The table lists the outward shift of the neighbours, gap between filled and empty levels and defect formation energy of 8 tellurium vacancies in crystals that contain sulfur, calculated with PBE+D3(BJ) in the unnamed plane-wave code.

| crystal | crystal structure | defect | mean outward shift of neighbours (Å) | gap between filled and empty levels (eV) | defect formation energy (eV) |
|---|---|---|---|---|---|
| BiSb3Te4S2 | R3m | Te vacancy (site 3 of 4), cell of 29 atoms | -0.2 | 0.18 | 1.644 |
| BiSb3Te3S3 | R3m | Te vacancy (next to 3 Sb), cell of 29 atoms | -0.2 | 0.18 | 1.446 |
| WMoTe2S2 | P-6m2 | Te vacancy, cell of 23 atoms | -0.1 | 0.00 | 2.013 |
| Mo4Te3S5 | P3m1 | Te vacancy (site 1 of 3), cell of 35 atoms | 0.0 | 0.00 | 1.950 |
| In4Te2SeS | P3m1 | Te vacancy (site 1 of 2), cell of 31 atoms | -0.4 | 0.29 | 1.765 |
| Sb2Te2S | R3m | Te vacancy (3-fold site), cell of 34 atoms | -0.1 | 0.21 | 1.571 |
| In4TeSeS2 | P3m1 | Te vacancy, cell of 31 atoms | -0.3 | 0.46 | 1.296 |
| Sb4Te3S3 | P1 | Te vacancy (site 3 of 3), cell of 39 atoms | -0.2 | 0.35 | 1.312 |

Crystals with a larger gap between filled and empty levels tend to have a lower defect formation energy. A counterexample is the Te vacancy in In4Te2SeS, whose gap between filled and empty levels of 0.29 eV is larger than the 0.18 eV of the Te vacancy in BiSb3Te3S3, while its defect formation energy, 1.765 eV, is higher than the 1.446 eV found for the Te vacancy in BiSb3Te3S3.